# Formation energy, density and Fermi velocity computed for crystals of space group R-3m

Below are the formation energy, density and Fermi velocity of 11 crystals of space group R-3m. The calculations used HSE06 as implemented in the unnamed plane-wave code.

\begin{tabular}{lrrr}
\hline
crystal & formation energy (eV/atom) & density (g/cm³) & mean Fermi velocity (×10⁵ m/s) \\
\hline
Ti2AlC & -0.8017 & 4.06 & 5.972 \\
Ti2AlN & -1.2016 & 4.36 & 4.379 \\
Ti2GaC & -0.8688 & 5.46 & 5.852 \\
Zr2AlN & -1.1420 & 5.71 & 5.672 \\
ScZrN2 & -2.0008 & 5.89 & 9.162 \\
V2GaC & -0.5591 & 6.50 & 4.464 \\
InSb & -0.0018 & 7.03 & 10.643 \\
Nb2GaC & -0.5934 & 7.67 & 6.042 \\
ScHfN2 & -1.9968 & 9.15 & 9.842 \\
YHfN2 & -1.8598 & 9.58 & 10.337 \\
LaHfN2 & -1.6405 & 10.08 & 8.522 \\
\hline
\end{tabular}

The formation energy ranges from -2.0008 eV/atom for ScZrN2 to -0.0018 eV/atom for InSb. Knowing the density of a crystal in this table tells little about its formation energy. Down the group, the formation energy rises without a break: ScHfN2 -1.9968 eV/atom, YHfN2 -1.8598 eV/atom, LaHfN2 -1.6405 eV/atom.